**The minimum direct gap, mean nearest-neighbour distance and electron affinity of films with (100) faces**

This table gives calculated values of the minimum direct gap, mean nearest-neighbour distance and electron affinity for 13 films with (100) faces. The calculations were carried out with PBEsol in Quantum ESPRESSO.

```
crystal           crystal structure                    film  minimum direct gap (eV)  mean nearest-neighbour distance (Å)  electron affinity (eV)
KCdSb(100)                   P4/nmm                   9.6 Å                     0.42                               3.0603                     2.8
Pb4TeSe3(100)                  C2/m                  21.4 Å                     0.54                               2.9463                     4.6
ZnCdHgTe3(100)                 Imm2                   9.0 Å                     1.08                               2.6913                     4.0
Al3GaInAs5(100)                Imm2                   8.1 Å                     1.22                               2.4596                     4.2
Cu2GeSe3(100)                  Imm2                   4.0 Å                     0.52                               2.3152                     4.2
BaPbO3(100)                  I4/mcm                   9.0 Å                     0.50                               2.2166                     5.5
SrZnNF(100)                  P4/nmm                   7.3 Å                     1.05                               2.1544                     3.6
La3Ga3Se2O7(100)                  –  8 Å, Se at the surface                     1.13                               2.0939                     4.8
ZrHfO4(100)                    Pmmn                   5.4 Å                     2.55                               2.0675                     2.1
HfNbNO3(100)                   P2_1                   5.0 Å                     2.50                               1.9516                     4.7
TiO2(100)                    rutile                   6.9 Å                     2.14                               1.8673                     5.7
TiGeO4(100)                    Cmmm                   9.6 Å                     1.12                               1.8591                     6.4
ZrBN2Cl(100)                  I-4m2                   5.9 Å                     2.02                               1.7409                     4.2
```

In general, the mean nearest-neighbour distance is smaller where the minimum direct gap is larger, with some exceptions. Not every pair follows this rule. With 1.08 eV against 0.50 eV, ZnCdHgTe3(100) has a larger minimum direct gap than BaPbO3(100), but its mean nearest-neighbour distance is larger: 2.6913 Å compared with 2.2166 Å. The values of mean nearest-neighbour distance span the interval between ZrBN2Cl(100), at 1.7409 Å, and KCdSb(100), at 3.0603 Å.